### Progress table: net spin moment per atom and mean nearest-neighbour distance of crystals that contain tellurium

This report covers 9 crystals that contain tellurium. For each of them I calculated the net spin moment per atom and mean nearest-neighbour distance with PBE+D3(BJ) in GPAW, and the table gives the values.

| crystal | structure | net moment per atom (μB) | mean nearest-neighbour distance (Å) |
|---|---|---|---|
| CrSiTe3 | R-3 | 0.60 | 2.5190 |
| VSnTe4 | P3m1 | 0.25 | 2.8285 |
| ScVTe4 | P-6m2 | 0.16 | 2.7994 |
| VWTe2S2 | P-6m2 | 0.15 | 2.5456 |
| VWTe2SeS | P3m1 | 0.14 | 2.5307 |
| VMoTe2Se2 | P3m1 | 0.14 | 2.5683 |
| LaCeTe6 | Amm2 | 0.07 | 3.1522 |
| Re2TeS3 | P3m1 | 0.07 | 2.4428 |
| ScVTe10 | Amm2 | 0.07 | 2.8247 |

In this table, the net spin moment per atom and the mean nearest-neighbour distance show no clear connection.